Crystals of space group P4/mmm that contain zinc: maximum zone-centre phonon frequency without LO shift and elastic constant C44

Below are SevenNet-l3i5 results for 11 crystals of space group P4/mmm that contain zinc. The calculations were run in SevenNet and give the maximum zone-centre phonon frequency without LO shift and elastic constant C44 of each crystal.

\begin{tabular}{lrr}
\hline
crystal & max. phonon at Γ, no LO shift (cm⁻¹) & C44 (GPa) \\
\hline
LaMnZn2 & 169.1 & 42.76 \\
Y2ZnPt & 174.5 & 24.15 \\
Zn4Te2SeS & 179.2 & 25.25 \\
Mg2ZnCdSe4 & 183.8 & 30.99 \\
ZnCd2Pt & 189.9 & 25.84 \\
MnZn2Cu & 239.9 & 43.50 \\
ZnCdSn2O4 & 251.8 & 25.82 \\
Mg2ZnCdS4 & 262.1 & 38.66 \\
LiZnCu2 & 439.2 & 45.28 \\
Mg2ZnCdO4 & 532.8 & 73.10 \\
La2ZnSiO6 & 869.8 & 61.79 \\
\hline
\end{tabular}

In this table, maximum zone-centre phonon frequency without LO shift and elastic constant C44 mostly rise together. A few crystals may depart from this. An example against the trend is ZnCdSn2O4. Its maximum zone-centre phonon frequency without LO shift of 251.8 cm⁻¹ exceeds the 169.1 cm⁻¹ of LaMnZn2. Its elastic constant C44 of 25.82 GPa is nonetheless lower than that of LaMnZn2, which is 42.76 GPa. The series Mg2ZnCdO4 73.10 GPa, Mg2ZnCdS4 38.66 GPa, Mg2ZnCdSe4 30.99 GPa differs only in one element, taken from successive rows of one group. Each step down the group lowers the elastic constant C44.

Calculations of this kind do not show whether all of these crystals can be made. Some of them exist only on paper.